**Point defects in crystals that contain zirconium, calculated maximum shift of a host atom, outward shift of the neighbours and maximum atomic spin moment**

The table lists the maximum shift of a host atom, outward shift of the neighbours and maximum atomic spin moment of 8 point defects in crystals that contain zirconium, calculated with PBE in Quantum ESPRESSO.

```
crystal    crystal structure                                                                 defect  max. shift of a host atom (Å)  mean outward shift of neighbours (Å)  max. spin moment of an atom (μB)
ZrFe2PbO6                 R3                      Pb-on-Fe antisite (site 2 of 2), cell of 30 atoms                          0.455                                 0.444                              3.62
ZrO2                    Pbcn                                           Zr vacancy, cell of 23 atoms                          0.422                                 0.214                              0.66
BaZrO3                  Cmmm  Zr vacancy, +0.8% biaxial strain in the (110) plane, cell of 29 atoms                          0.280                                 0.149                              0.42
Ba2ZrO4               I4/mmm                                           Ba vacancy, cell of 34 atoms                          0.278                                 0.175                              0.22
ZrHfO4                  Cmmm                                           Zr vacancy, cell of 23 atoms                          0.196                                 0.181                              0.67
Zr3HfO8                P-4m2                             Zr vacancy (site 1 of 2), cell of 47 atoms                          0.188                                 0.104                              0.62
Ba3ZrSnO7               I4mm                             Ba vacancy (site 1 of 3), cell of 23 atoms                          0.111                                 0.056                              0.25
ZrNi5                  F-43m                            Ni vacancy (16-fold site), cell of 23 atoms                          0.030                                 0.016                              0.10
```

Of the crystals listed, the Pb-on-Fe antisite in ZrFe2PbO6 has the largest maximum atomic spin moment (3.62 μB) and the Ni vacancy in ZrNi5 the smallest maximum atomic spin moment (0.10 μB). The outward shift of the neighbours is mostly larger where the maximum atomic spin moment is larger, though not in every case. The tendency does not hold for the Zr vacancy in Zr3HfO8 and the Ba vacancy in Ba2ZrO4. The maximum atomic spin moment of the Zr vacancy in Zr3HfO8 is larger, 0.62 μB against 0.22 μB, but its outward shift of the neighbours, 0.104 Å, is smaller than that of the Ba vacancy in Ba2ZrO4, 0.175 Å.